For this entry we calculated the distance to the site's neighbours and maximum atomic spin moment of 11 point defects in crystals that contain palladium, using PBEsol as implemented in VASP.

```
crystal,crystal structure,defect,mean distance to neighbours (Å),max. spin moment of an atom (μB)
Fe3Pd3Pt2,P-4m2,12.5% Zn,2.69,3.0
MnCoPd3Pt3,P-4m2,8.33% Cu,2.67,3.7
FePd,R-3m,"Co-doped, cell of 32 atoms",2.64,2.9
CoPd,P3m1,25% Fe,2.64,2.8
CoNiPd,P3m1,25% Ag,2.63,1.8
EuPd2,cubic Laves,25% Ni,2.62,6.5
Co3Pd,P-6m2,11.1% Pt,2.59,1.7
Co2Pd,CdI2 type,"5.56% Ga, −1% biaxial strain in the (0001) plane",2.58,1.7
PdSeO4,C2/c,25% Ag,2.14,0.4
CaPdF6,R-3,"Sc-doped, cell of 32 atoms",2.03,0.2
Sr2PdO3,Immm,"N-doped, cell of 30 atoms",1.92,0.4
```

Where the distance to the site's neighbours is larger, the maximum atomic spin moment is usually larger too. An exception to watch for is Co-doped FePd. Its distance to the site's neighbours of 2.64 Å is above the 2.62 Å of EuPd2 with 25% Ni, and still its maximum atomic spin moment (2.9 μB) is smaller than that of EuPd2 with 25% Ni (6.5 μB).